Gap between filled and empty levels and maximum atomic spin moment of phosphorus-doped crystals that contain sulfur

Below are 15 phosphorus-doped crystals that contain sulfur with their gap between filled and empty levels and maximum atomic spin moment, calculated with PBE using GPAW.

```
crystal     crystal structure                                                              defect  gap between filled and empty levels (eV)  max. spin moment of an atom (μB)
In2S3                    R-3c                                           P-doped, cell of 30 atoms                                      0.00                             0.196
CsLi3S2                 P-3m1                                           P-doped, cell of 36 atoms                                      0.00                             0.269
Zr2Sn2SeS7                 Cm                                           P-doped, cell of 24 atoms                                      0.05                             0.259
In2CdS4                spinel                                           P-doped, cell of 28 atoms                                      0.00                             0.193
CsLaS2                   R-3m                                           P-doped, cell of 28 atoms                                      0.14                             0.245
MgZn5S6                  P3m1                                           P-doped, cell of 36 atoms                                      0.00                             0.231
Al2SeS                      –                                    P-doped, sheet, cell of 36 atoms                                      0.40                             0.184
CaS                      R-3m  P-doped, +1.2% biaxial strain in the (111) plane, cell of 32 atoms                                      0.16                             0.243
Ca2CdHgS4                P3m1                                           P-doped, cell of 32 atoms                                      0.14                             0.275
NaS2                    I-42d                                           P-doped, cell of 24 atoms                                      0.64                             0.215
Li2S                     Immm  P-doped, +3.6% biaxial strain in the (110) plane, cell of 24 atoms                                      0.00                             0.246
Ge2Se3S                    C2    P-doped, +2% biaxial strain in the (100) plane, cell of 36 atoms                                      0.54                             0.284
HfSnS4                   Imma                                           P-doped, cell of 24 atoms                                      0.26                             0.259
Sr2SeS                 P4/mmm                                           P-doped, cell of 32 atoms                                      0.00                             0.221
S                      P3_221                                           P-doped, cell of 27 atoms                                      0.82                             0.259
```

There is no obvious link between the gap between filled and empty levels and the maximum atomic spin moment here.